This table gives the volume per atom and minimum optical phonon frequency of 11 crystals that contain oxygen. The values are results of calculations with PBEsol+U in SIESTA 5.4.2.

| crystal | volume per atom (Å³) | min. optical phonon at Γ (cm⁻¹) |
|---|---|---|
| Cu2PbO2 (I4_1/amd) | 14.62 | −167.8 |
| ScIn2Cu3O6 (P-3m1) | 13.47 | 23.4 |
| GaIn2Cu3O6 (P-3m1) | 12.96 | 25.9 |
| ZrGeO4 (I-4m2) | 12.70 | 149.5 |
| GaInCu2O4 (P-3m1) | 12.52 | 28.8 |
| MgTiO3 (R3m) | 11.68 | −111.6 |
| Li2MoSnO6 (R-3) | 10.70 | 157.1 |
| TiO2 (rutile) | 10.54 | 121.7 |
| SnSiO4 (Cmmm) | 10.08 | 109.2 |
| TiSiO4 (Cmmm) | 9.23 | 150.8 |
| SiO2 (rutile) | 7.90 | 198.2 |

An inverse trend is visible. Crystals with a higher minimum optical phonon frequency mostly show a smaller volume per atom. GaIn2Cu3O6 is an exception. Its minimum optical phonon frequency is higher than that of MgTiO3 (25.9 cm⁻¹ against −111.6 cm⁻¹). Yet its volume per atom, 12.96 Å³, is larger than that of MgTiO3, 11.68 Å³. Another exception appears when ZrGeO4 is compared with SnSiO4. ZrGeO4 has a higher minimum optical phonon frequency (149.5 cm⁻¹ against 109.2 cm⁻¹). Its volume per atom is still larger (12.70 Å³ against 10.08 Å³). The minimum optical phonon frequency spans a range from −167.8 cm⁻¹ for Cu2PbO2 to 198.2 cm⁻¹ for SiO2.

Some frequencies in the table are listed as negative. These are imaginary frequencies by convention. They show that the structure is not stable in this form.